**Table of computed minimum direct gaps for crystals of three elements**

This table gives calculated values of the minimum direct gaps for 17 crystals of three elements. The calculations used revPBE and were carried out in GPAW. The calculations rest on crystal structures obtained beforehand by relaxation with LDA. Of the quantities listed, the mean atomic mass alone is taken from the formula and not from the calculations.

| crystal | structure | mean atomic mass (u) | minimum direct gap (eV) |
|---|---|---|---|
| CuAuO | Cmme | 92.2 | 0.2 |
| GaIn3N4 | P6_3mc | 58.8 | 0.3 |
| W3MoO12 | I4mm | 52.5 | 0.4 |
| In3AsP2 | Imm2 | 80.2 | 0.5 |
| ZnCdSe2 | R3m | 83.9 | 1.0 |
| HgPbS2 | R3m | 118.0 | 1.1 |
| LiGaO2 | P4/mmm | 27.2 | 1.6 |
| Mg2CdO3 | P-3m1 | 34.8 | 2.5 |
| LiNbO3 | R-3c | 29.6 | 2.7 |
| AlInO3 | R32 | 38.0 | 3.2 |
| LiNbO3 | R3c | 29.6 | 3.6 |
| LiTaO3 | R3c | 47.2 | 3.7 |
| Si2GeN4 | P2_1/m | 26.4 | 4.1 |
| LuAlO3 | R32 | 50.0 | 4.5 |
| AlGaO3 | R32 | 28.9 | 4.6 |
| ScAlO3 | R32 | 24.0 | 4.7 |
| Na2BrCl | R-3m | 40.3 | 4.8 |

As a rule, though with some deviations, the crystals whose minimum direct gap is larger are those whose mean atomic mass is lower. LuAlO3 and LiGaO2 do not follow the tendency. The minimum direct gap is 4.5 eV for LuAlO3 and 1.6 eV for LiGaO2, so larger for LuAlO3, while the mean atomic mass of LuAlO3 (50.0 u) is higher than that of LiGaO2 (27.2 u).

A comparison of averages gives a mean minimum direct gap of 4.2 eV for the 4 crystals that contain aluminium, against 2.0 eV for all other entries. Among the crystals in the table, Na2BrCl has the largest minimum direct gap, at 4.8 eV, and CuAuO has the smallest minimum direct gap, at 0.2 eV.